Volume per atom and density of crystals that contain bismuth

We ran PBE calculations in VASP 6.6.1 on 7 crystals that contain bismuth, and what you see in the table are the resulting volume per atom and density. The mean atomic mass column is just worked out from the formula of each crystal.

| crystal | volume per atom (Å³) | density (g/cm³) | mean atomic mass (u) |
|---|---|---|---|
| AlGaBi4Sb6 (Pm) | 32.9 | 7.0 | 138.6 |
| Ni2BiSb (P-6m2) | 18.8 | 9.9 | 112.0 |
| K2AgBi (Cmcm) | 37.1 | 4.4 | 98.8 |
| InBi2N3 (P-3m1) | 15.8 | 10.1 | 95.8 |
| TaPb2BiO6 (P4/mmm) | 15.7 | 9.5 | 90.0 |
| CuBi2O4 (I4/mmm) | 14.1 | 9.1 | 77.9 |
| Bi2Se3O10 (C2/c) | 16.0 | 5.6 | 54.3 |

For volume per atom, the two ends are K2AgBi at 37.1 Å³ and CuBi2O4 at 14.1 Å³. If you sort by mean atomic mass, you'll see that the volume per atom mostly goes up along with it, so a higher mean atomic mass tends to come with a larger volume per atom.

If you compare TaPb2BiO6 with Bi2Se3O10, it goes against the trend. TaPb2BiO6 has the higher mean atomic mass (90.0 u against 54.3 u), and still its volume per atom (15.7 Å³) is smaller than that of Bi2Se3O10 (16.0 Å³). Take the 3 crystals that contain oxygen. Their mean volume per atom is 15.3 Å³. For the remaining crystals it's 26.1 Å³.